### Films that contain tungsten: work function and density of states near the Fermi level

Here are work function and density of states near the Fermi level of 14 films that contain tungsten. Every number comes from an optB86b-vdW calculation in VASP. Before these calculations, all crystal structures were relaxed with PBEsol.

```json
[
  {"crystal": "WSiC2(11-20)", "crystal structure": "P3m1", "film": "7.7 Å", "work function (eV)": 4.77, "DOS within 0.2 eV of the Fermi level (states/eV per atom)": 0.354},
  {"crystal": "HfWO4(010)", "crystal structure": "Pmmm", "film": "10.3 Å", "work function (eV)": 5.69, "DOS within 0.2 eV of the Fermi level (states/eV per atom)": 0.357},
  {"crystal": "W3Si5Ge(010)", "crystal structure": "Fmm2", "film": "20.5 Å", "work function (eV)": 4.52, "DOS within 0.2 eV of the Fermi level (states/eV per atom)": 0.373},
  {"crystal": "TaWSi4(010)", "crystal structure": "Cmmm", "film": "8.0 Å", "work function (eV)": 4.42, "DOS within 0.2 eV of the Fermi level (states/eV per atom)": 0.383},
  {"crystal": "WMoSi4(010)", "crystal structure": "Cmmm", "film": "11.7 Å", "work function (eV)": 4.62, "DOS within 0.2 eV of the Fermi level (states/eV per atom)": 0.386},
  {"crystal": "WSiGe(100)", "crystal structure": "I4mm", "film": "11.4 Å", "work function (eV)": 5.05, "DOS within 0.2 eV of the Fermi level (states/eV per atom)": 0.528},
  {"crystal": "W3Si4Ge2(100)", "crystal structure": "Fmm2", "film": "9.2 Å", "work function (eV)": 4.57, "DOS within 0.2 eV of the Fermi level (states/eV per atom)": 0.585},
  {"crystal": "WMoSi2Ge2(100)", "crystal structure": "C2/m", "film": "8.0 Å", "work function (eV)": 4.61, "DOS within 0.2 eV of the Fermi level (states/eV per atom)": 0.632},
  {"crystal": "In2WMoAs2(010)", "crystal structure": "C2/m", "film": "8.3 Å", "work function (eV)": 4.30, "DOS within 0.2 eV of the Fermi level (states/eV per atom)": 0.640},
  {"crystal": "TaNbWP3(10-10)", "crystal structure": "–", "film": "10 Å, W at the surface", "work function (eV)": 4.77, "DOS within 0.2 eV of the Fermi level (states/eV per atom)": 0.640},
  {"crystal": "WMo(010)", "crystal structure": "Cmmm", "film": "8.9 Å", "work function (eV)": 4.95, "DOS within 0.2 eV of the Fermi level (states/eV per atom)": 0.802},
  {"crystal": "Nb2W(001)", "crystal structure": "Fmmm", "film": "20.6 Å", "work function (eV)": 4.66, "DOS within 0.2 eV of the Fermi level (states/eV per atom)": 0.887},
  {"crystal": "WMo2(001)", "crystal structure": "Fmmm", "film": "6.7 Å", "work function (eV)": 4.81, "DOS within 0.2 eV of the Fermi level (states/eV per atom)": 0.966},
  {"crystal": "Nb2WMo2(0001)", "crystal structure": "R-3m", "film": "4.6 Å", "work function (eV)": 3.81, "DOS within 0.2 eV of the Fermi level (states/eV per atom)": 1.201}
]
```

The density of states near the Fermi level of Nb2WMo2(0001) is the highest in the set (1.201 states/eV per atom), and that of WSiC2(11-20) is the lowest (0.354 states/eV per atom). I see no consistent connection between density of states near the Fermi level and work function in these data.